## A table of crystals of space group P-6m2 that contain silicon: density of states near the Fermi level and mean nearest-neighbour distance

The table below lists the density of states near the Fermi level and mean nearest-neighbour distance of 16 crystals of space group P-6m2 that contain silicon, all calculated with PBEsol in VASP 6.6.1.

| crystal | DOS within 0.2 eV of the Fermi level (states/eV per atom) | mean nearest-neighbour distance (Å) |
|---|---|---|
| Ni2Pd2SiGe | 0.561 | 2.4410 |
| Cu3Si | 0.324 | 2.5044 |
| Pd3Si2 | 0.469 | 2.4789 |
| MgNi4Si | 0.596 | 2.3307 |
| BaAlSi | 0.583 | 2.8305 |
| GaAg2Si2B | 0.212 | 2.4098 |
| NaScNi4Si2 | 0.576 | 2.4210 |
| AlCu4Si | 0.276 | 2.4144 |
| Lu2Sc2Si3 | 0.753 | 2.6152 |
| Ni3Si2 | 0.426 | 2.2782 |
| Pt4SiGe | 0.456 | 2.5290 |
| ZnCr4SiC2 | 0.682 | 2.0930 |
| Ru2SiO | 0.951 | 2.2993 |
| ZnSiN2 | 0.092 | 1.9160 |
| Y2NiSi3 | 0.745 | 2.5254 |
| AlNi4Si | 0.519 | 2.3193 |

Knowing the mean nearest-neighbour distance of a crystal in this table tells one little about its density of states near the Fermi level. Ru2SiO has the highest density of states near the Fermi level in the table, 0.951 states/eV per atom, and ZnSiN2 the lowest density of states near the Fermi level, 0.092 states/eV per atom. The mean nearest-neighbour distance of GaAg2Si2B (2.4098 Å) is close to that of NaScNi4Si2 (2.4210 Å), but the density of states near the Fermi level is not: 0.212 states/eV per atom for GaAg2Si2B, 0.576 states/eV per atom for NaScNi4Si2.

These results do not reveal whether each crystal can be produced in practice. A few of them exist only on paper.